I ran SCC-DFTB calculations in DFTB+ for 8 elemental crystals, and the table below gives the mean nearest-neighbour distance, shear modulus, bulk modulus and band gap that came out of them.

<table>
<tr><th>crystal</th><th>structure</th><th>mean nearest-neighbour distance (Å)</th><th>shear modulus (GPa)</th><th>bulk modulus (GPa)</th><th>band gap (eV)</th></tr>
<tr><td>Si</td><td>R-3</td><td>2.3727</td><td>61.97</td><td>100.1</td><td>0.7</td></tr>
<tr><td>Si</td><td>diamond</td><td>2.3640</td><td>61.96</td><td>97.7</td><td>1.3</td></tr>
<tr><td>Si</td><td>P6_3/mmc</td><td>2.3635</td><td>61.86</td><td>97.9</td><td>1.3</td></tr>
<tr><td>Si</td><td>C2/m</td><td>2.3531</td><td>56.03</td><td>89.9</td><td>1.1</td></tr>
<tr><td>Si</td><td>Cmcm</td><td>2.3505</td><td>49.57</td><td>85.1</td><td>1.5</td></tr>
<tr><td>C</td><td>P4_32_12</td><td>1.5704</td><td>515.91</td><td>464.5</td><td>7.0</td></tr>
<tr><td>C</td><td>R-3</td><td>1.5014</td><td>556.50</td><td>510.8</td><td>5.8</td></tr>
<tr><td>C</td><td>Ia-3</td><td>1.4713</td><td>587.78</td><td>542.5</td><td>4.2</td></tr>
</table>

The band gap ranges from 0.7 eV for Si (R-3) up to 7.0 eV for C (P4_32_12). The band gap and the mean nearest-neighbour distance broadly run against each other here, so that a larger band gap usually comes with a smaller mean nearest-neighbour distance. An example that does not follow the pattern is C (P4_32_12), whose band gap of 7.0 eV exceeds the 4.2 eV of C (Ia-3), while the mean nearest-neighbour distance of C (P4_32_12) (1.5704 Å) is larger than that of C (Ia-3) (1.4713 Å).